This table gives band gap, effective electron mass and effective hole mass for 10 crystals that contain oxygen. They were computed in VASP 6.6.1 at the revPBE level. Geometries were taken from a prior relaxation with PBEsol.

| crystal | structure | band gap (eV) | electron mass (mₑ) | hole mass (mₑ) |
|---|---|---|---|---|
| Sc2ZnO4 | spinel | 3.129 | 0.45 | 0.97 |
| Si3GeO8 | P2 | 4.361 | 0.42 | 1.05 |
| SiGe2SnO8 | Cmm2 | 1.860 | 0.26 | 1.39 |
| Ti3GeO8 | P2 | 2.235 | 1.60 | 1.78 |
| GaInO3 | Cm | 1.318 | 0.19 | 1.88 |
| KYPdO3 | Imm2 | 0.867 | 0.49 | 2.06 |
| ScInSiGeO7 | P1 | 3.536 | 0.45 | 2.15 |
| HfZn2SiO6 | R3 | 3.576 | 0.36 | 3.01 |
| KAuRe2O8 | I-4 | 1.404 | 0.72 | 4.16 |
| Y2Si2O7 | P2_1/m | 5.499 | 0.49 | 4.24 |

Y2Si2O7 has the largest band gap, 5.499 eV, while KYPdO3 has the smallest, 0.867 eV. Within this table, the effective hole mass does not follow the band gap in any clear way.

Calculated with revPBE, band gaps are usually smaller than the measured ones.